# Density of states near the Fermi level and defect formation energy calculated for point defects in crystals that contain hafnium

The table below lists the density of states near the Fermi level and defect formation energy of 13 point defects in crystals that contain hafnium, all calculated with PBE in VASP.

<table>
<tr><th>crystal</th><th>crystal structure</th><th>defect</th><th>DOS within 0.4 eV of the Fermi level (states/eV per atom)</th><th>defect formation energy (eV)</th></tr>
<tr><td>ZrHf4C5</td><td>R-3m</td><td>Zr-on-Hf antisite (site 2 of 2), cell of 30 atoms</td><td>0.15</td><td>0.2</td></tr>
<tr><td>HfC</td><td>rock salt</td><td>N interstitial, cell of 33 atoms</td><td>0.19</td><td>3.3</td></tr>
<tr><td>Zr4HfC2N3</td><td>R-3m</td><td>Hf interstitial, cell of 31 atoms</td><td>0.29</td><td>8.8</td></tr>
<tr><td>HfMnBe24</td><td>C2/m</td><td>Be vacancy (site 3 of 10), cell of 25 atoms</td><td>0.22</td><td>1.3</td></tr>
<tr><td>HfTiSi4</td><td>Amm2</td><td>Ti vacancy, −2.4% biaxial strain in the (010) plane, cell of 29 atoms</td><td>0.26</td><td>2.5</td></tr>
<tr><td>HfW2</td><td>cubic Laves</td><td>W vacancy, cell of 23 atoms</td><td>0.70</td><td>4.0</td></tr>
<tr><td>HfTaC2</td><td>R-3m</td><td>Ta vacancy, cell of 31 atoms</td><td>0.23</td><td>5.6</td></tr>
<tr><td>HfFe2</td><td>cubic Laves</td><td>Fe-on-Hf antisite, cell of 24 atoms</td><td>0.84</td><td>1.7</td></tr>
<tr><td>HfTi2N3</td><td>P-3m1</td><td>Hf-on-Ti antisite, cell of 24 atoms</td><td>0.37</td><td>0.0</td></tr>
<tr><td>ZrHfMo4</td><td>F-43m</td><td>Mo-on-Hf antisite, cell of 24 atoms</td><td>0.69</td><td>1.7</td></tr>
<tr><td>ZrHfCN</td><td>Pmn2_1</td><td>C interstitial, cell of 33 atoms</td><td>0.27</td><td>3.0</td></tr>
<tr><td>HfWO5</td><td>Pm</td><td>O vacancy (site 4 of 5), cell of 27 atoms</td><td>0.17</td><td>4.3</td></tr>
<tr><td>Hf2InC</td><td>P6_3/mmc</td><td>Hf-on-In antisite, cell of 32 atoms</td><td>0.42</td><td>1.6</td></tr>
</table>

The density of states near the Fermi level spans a range from 0.15 states/eV per atom for the Zr-on-Hf antisite in ZrHf4C5 up to 0.84 states/eV per atom for the Fe-on-Hf antisite in HfFe2. For the crystals at hand, the density of states near the Fermi level does not follow the defect formation energy in any recognisable way. It is useful to split the table. The 6 crystals that contain carbon average 0.26 states/eV per atom in density of states near the Fermi level, while the others average 0.46 states/eV per atom.